### Effective electron mass, lattice parameter b and lattice parameter a for crystals of space group Aem2 that contain selenium

Calculated values of effective electron mass, lattice parameter b and lattice parameter a for 7 crystals of space group Aem2 that contain selenium follow. Method: PBEsol. Program: VASP.

\begin{tabular}{lrrr}
\hline
crystal & electron mass (mₑ) & b (Å) & a (Å) \\
\hline
Mg4Te2SeS & 0.2 & 8.660 & 8.68 \\
CdAg2SiSe4 & 0.1 & 8.397 & 8.39 \\
CaZnSnSe4 & 0.2 & 8.389 & 10.00 \\
In2CdSe4 & 0.1 & 8.255 & 8.28 \\
ZnCd2HgSe2S2 & 0.1 & 8.213 & 8.32 \\
MgZnSnSe4 & 0.2 & 8.108 & 8.16 \\
ZnIn2Se4 & 0.1 & 8.043 & 8.03 \\
\hline
\end{tabular}

A larger lattice parameter a tends to go with a larger lattice parameter b. CaZnSnSe4 and Mg4Te2SeS run against the tendency. CaZnSnSe4 has the larger lattice parameter a, 10.00 Å against 8.68 Å, yet the smaller lattice parameter b, 8.389 Å against 8.660 Å. Averaged over the 4 crystals that contain zinc, the lattice parameter b is 8.188 Å. Over the others it is 8.437 Å. The largest lattice parameter b belongs to Mg4Te2SeS (8.660 Å), the smallest lattice parameter b to ZnIn2Se4 (8.043 Å).